### Drude plasma energy, maximum zone-centre phonon frequency without LO shift and product of resistivity and mean free path of crystals of two elements

For 12 crystals of two elements, the table gives Drude plasma energy, maximum zone-centre phonon frequency without LO shift and product of resistivity and mean free path as calculated with PBEsol in VASP.

| crystal | structure | Drude plasma energy (eV) | max. phonon at Γ, no LO shift (cm⁻¹) | resistivity × mean free path (×10⁻¹⁶ Ω m²) |
|---|---|---|---|---|
| ReO3 | ReO3 type | 5.718 | 719.39 | 13.2 |
| GaFe3 | Fm-3m | 4.131 | 285.84 | 11.4 |
| CuMo | P4/nmm | 5.085 | 281.32 | 10.2 |
| Li2Pb | antifluorite | 5.714 | 268.95 | 10.6 |
| Cu3Pd | Cu3Au type | 7.006 | 249.60 | 8.0 |
| VPt2 | Immm | 5.722 | 234.15 | 8.3 |
| TaNi | P4/nmm | 4.877 | 226.85 | 10.2 |
| RhSn | NiAs type | 6.127 | 209.26 | 11.4 |
| Mg2Cd | antifluorite | 7.180 | 196.82 | 10.0 |
| LaSe | rock salt | 5.550 | 188.07 | 11.6 |
| TiPt3 | Cu3Au type | 2.610 | 177.99 | 32.5 |
| AuPt | P4/mmm | 6.948 | 177.18 | 7.3 |

Sorting by maximum zone-centre phonon frequency without LO shift leaves the Drude plasma energy without any clear pattern. The maximum zone-centre phonon frequency without LO shift is highest for ReO3 and lowest for AuPt, at 719.39 cm⁻¹ and 177.18 cm⁻¹. Similar maximum zone-centre phonon frequency without LO shift does not mean similar Drude plasma energy: TiPt3 and AuPt have 177.99 cm⁻¹ and 177.18 cm⁻¹, but 2.610 eV and 6.948 eV.